Substitution energy and maximum gap near the Fermi level across a set of point defects in crystals that contain rubidium

Here we look at 11 point defects in crystals that contain rubidium. For each one, the table gives the substitution energy and maximum gap near the Fermi level, calculated with PBEsol using VASP.

\begin{tabular}{lrrrr}
\hline
crystal & crystal structure & defect & substitution energy (eV) & max. gap near the Fermi level (eV) \\
\hline
CsRbInAgBr6 & F-43m & Ca-doped, cell of 40 atoms & -4.196 & 0.3 \\
RbMnSb & P4/nmm & Mg-doped, −1.5\% biaxial strain in the (001) plane, cell of 24 atoms & -0.919 & 0.5 \\
RbGaSbH & P3m1 & Bi-doped, cell of 36 atoms & 0.281 & 0.6 \\
RbCuO & I4/mmm & Mn-doped, cell of 36 atoms & 0.250 & 0.6 \\
RbNiCl3 & P6\_3/mmc & Sb-doped, cell of 30 atoms & 0.286 & 0.9 \\
CsRbAgSbCl6 & F-43m & As-doped, cell of 40 atoms & 0.716 & 0.9 \\
RbNaH2O2 & Pm & N-doped, cell of 36 atoms & 4.905 & 1.0 \\
Rb3CuO2 & P2\_1/c & Cs-doped, cell of 24 atoms & -0.026 & 1.5 \\
RbLaTiO4 & I4mm & N-doped, cell of 35 atoms & 5.760 & 2.1 \\
Rb2IBr & P4/mmm & Se-doped, cell of 32 atoms & 2.700 & 3.3 \\
RbBF4 & Cmcm & Zn-doped, cell of 36 atoms & 6.305 & 6.0 \\
\hline
\end{tabular}

Among these crystals, the maximum gap near the Fermi level is largest for Zn-doped RbBF4, where it reaches 6.0 eV. It is smallest for Ca-doped CsRbInAgBr6, at 0.3 eV. As a rule, crystals with a larger maximum gap near the Fermi level also have a higher substitution energy, though the rule does not hold in every case. We can see an exception when we compare Cs-doped Rb3CuO2 with Sb-doped RbNiCl3. Cs-doped Rb3CuO2 has the larger maximum gap near the Fermi level (1.5 eV against 0.9 eV), and yet its substitution energy of -0.026 eV is lower than the 0.286 eV of Sb-doped RbNiCl3.

Each defect is neutral, and its energy is counted for atoms exchanged with the pure elements.